Point defects in crystals that contain zirconium compared by maximum shift of a host atom and defect formation energy

We calculated the maximum shift of a host atom and defect formation energy for 12 point defects in crystals that contain zirconium with MACE-MPA-0+D3(BJ) in MACE 0.3.16, and the results are listed below.

```
crystal	crystal structure	defect	max. shift of a host atom (Å)	defect formation energy (eV)
ZrSe2	CdI2 type	O interstitial, cell of 28 atoms	0.94	-1.9
Zr3Hf3N8	Imm2	Hf interstitial, cell of 29 atoms	1.47	-1.0
ZrTiO4	I4_1/a	H interstitial, cell of 25 atoms	0.26	0.1
ZrTe5	Cmcm	Zr interstitial, cell of 37 atoms	0.47	2.5
ZrHf2Se6	P-3m1	Se vacancy (site 3 of 3), cell of 35 atoms	0.14	3.3
ThZrTiO6	Cm	Ti-on-Th antisite, cell of 36 atoms	0.47	4.2
ZrHf2TiO8	Pm	O vacancy (next to 1 Hf, 3 O and 2 Ti), cell of 23 atoms	0.31	4.3
ZrTiPb2O6	P4mm	O vacancy (next to 2 Ti), cell of 29 atoms	0.22	4.8
ZrHf3O8	I-42m	O vacancy (next to 1 Hf and 1 Zr), cell of 23 atoms	0.22	5.9
ZrHfSi2O8	Pm	Si vacancy (site 2 of 2), cell of 23 atoms	0.69	12.9
ZrHfTi2O8	Cm	Ti vacancy (site 1 of 2), cell of 35 atoms	0.37	14.2
ZrHfO4	Pban	Hf vacancy, cell of 23 atoms	0.52	16.6
```

- For this set of crystals, there is no clear link between the defect formation energy and the maximum shift of a host atom.
- The maximum shift of a host atom runs from 0.14 Å for the Se vacancy in ZrHf2Se6 up to 1.47 Å for the Hf interstitial in Zr3Hf3N8.
- The crystals that contain oxygen, 8 in all, have a mean maximum shift of a host atom of 0.38 Å, while the other crystals have a mean of 0.76 Å.

All defects here are neutral, and their energies are for atoms exchanged with the pure elements.